## Computed Poisson's ratio, elastic constant C33 and shear modulus of crystals that contain phosphorus

The values in this table are Poisson's ratio, elastic constant C33 and shear modulus for 9 crystals that contain phosphorus, calculated in UPET 0.3.1 at the PET-OMAD-S level.

```
crystal          Poisson's ratio  C33 (GPa)  shear modulus (GPa)
NaCdP (P6_3mc)             0.254      47.07                 18.7
NbP (I4_1md)               0.276     237.17                 93.2
Ga2AsP (P-4m2)             0.260     106.44                 40.9
Al3GaPN3 (P3m1)            0.288     295.97                 72.3
AlIn4P5 (I-4m2)            0.295      94.74                 32.5
Al2AsP (R3m)               0.283     141.92                 38.6
Ga2PN (R3m)                0.279     240.50                 56.1
Al3As2P (I-4m2)            0.279     104.63                 37.3
CaCd2P2 (P-3m1)            0.262      89.08                 34.8
```

If you compare shear moduli and elastic constants C33, the crystals with the higher shear moduli mostly also have the higher elastic constants C33. NbP and Al3GaPN3 are a case where the trend breaks. Although NbP has the higher shear modulus, at 93.2 GPa versus 72.3 GPa, its elastic constant C33 is lower, at 237.17 GPa versus 295.97 GPa. The highest shear modulus in the table belongs to NbP (93.2 GPa), and the lowest to NaCdP (18.7 GPa).